This table covers 18 point defects in crystals that contain tungsten. For each crystal it gives the substitution energy and maximum gap near the Fermi level. The values come from calculations with rev-vdW-DF2, run in VASP 6.6.1.

```
crystal    crystal structure                                                                defect  substitution energy (eV)  max. gap near the Fermi level (eV)
WMoO6                     Pm                                             V-doped, cell of 32 atoms                     1.433                                0.99
WMo3S8                  Pmm2                                            Se-doped, cell of 24 atoms                     0.549                                0.83
WSeS                   P-6m2                                            Sb-doped, cell of 24 atoms                     2.647                                0.78
WMoS4                  P-6m2                                            Nb-doped, cell of 24 atoms                    -0.521                                0.76
WMo3Se8                 Pmm2                                            Ta-doped, cell of 24 atoms                    -0.286                                0.71
WS2                 P6_3/mmc                                             P-doped, cell of 24 atoms                     1.844                                0.68
WMoSe3S                 P3m1                                            Te-doped, cell of 24 atoms                     0.749                                0.68
WMoTe2Se2               P3m1                                             S-doped, cell of 24 atoms                    -0.442                                0.66
W2TeSe3                 P3m1                                            Nb-doped, cell of 24 atoms                    -1.115                                0.66
WTeSe                  P-6m2                                            Sb-doped, cell of 24 atoms                     1.827                                0.62
WMoSeS3                 P3m1                                            Nb-doped, cell of 24 atoms                    -0.899                                0.58
WMoTeSe3                P3m1                                             V-doped, cell of 24 atoms                     0.073                                0.58
W2SeS3                  P3m1                                             I-doped, cell of 24 atoms                     1.855                                0.55
WTe2                P6_3/mmc                                            As-doped, cell of 24 atoms                     0.594                                0.46
W2TeS3                  P3m1                                            As-doped, cell of 24 atoms                     1.783                                0.35
WMoTe4                 P-6m2  Ta-doped, −1.6% biaxial strain in the (0001) plane, cell of 24 atoms                    -0.600                                0.34
WMo2Se2S4               P3m1                                            Br-doped, cell of 36 atoms                     0.999                                0.24
W2Te3S                  P3m1                                            Sb-doped, cell of 24 atoms                     2.082                                0.22
```

Among these crystals, the maximum gap near the Fermi level is largest for V-doped WMoO6 (0.99 eV). It is smallest for Sb-doped W2Te3S (0.22 eV). Sorting these crystals by maximum gap near the Fermi level gives no clear pattern in the substitution energy. Consider the 8 crystals that contain tellurium. Their maximum gap near the Fermi level has a mean of 0.49 eV. The other crystals have a mean maximum gap near the Fermi level of 0.68 eV. All defects here carry no charge. The energies refer to exchanging atoms with the pure elements.